Computed elastic constant C13, elastic constant C33, elastic constant C44 and estimated Vickers hardness for crystals of space group P3m1

The table lists the elastic constant C13, elastic constant C33, elastic constant C44 and estimated Vickers hardness of 9 crystals of space group P3m1, calculated with MACE-MPA-0 in MACE.

| crystal | C13 (GPa) | C33 (GPa) | C44 (GPa) | estimated Vickers hardness (GPa) |
|---|---|---|---|---|
| Al2In4Sb3P3 | 34.17 | 93.1 | 19.23 | 3.35 |
| InBSb2 | 49.18 | 109.5 | 20.74 | 2.72 |
| In3AsP2 | 39.04 | 110.8 | 22.00 | 3.85 |
| AlGa2As3 | 38.73 | 132.7 | 29.30 | 5.14 |
| GaBSbP | 30.47 | 150.2 | 33.12 | 6.31 |
| Ga2BP3 | 51.25 | 182.7 | 40.52 | 6.49 |
| GaAlP2 | 44.57 | 186.1 | 36.88 | 6.59 |
| Al2GaB3P6 | 51.36 | 220.7 | 37.72 | 6.26 |
| GaInN2 | 65.05 | 278.9 | 51.86 | 9.37 |

InBSb2 sits at the bottom of the estimated Vickers hardness range with 2.72 GPa, and GaInN2 at the top with 9.37 GPa. Across the table, a higher estimated Vickers hardness and a higher elastic constant C44 generally occur together. Al2In4Sb3P3 runs against this trend: its estimated Vickers hardness is higher than that of InBSb2 (3.35 GPa against 2.72 GPa), yet its elastic constant C44 is lower (19.23 GPa against 20.74 GPa). For the 6 crystals that contain gallium, the mean estimated Vickers hardness comes to 6.69 GPa. The other crystals average 3.31 GPa.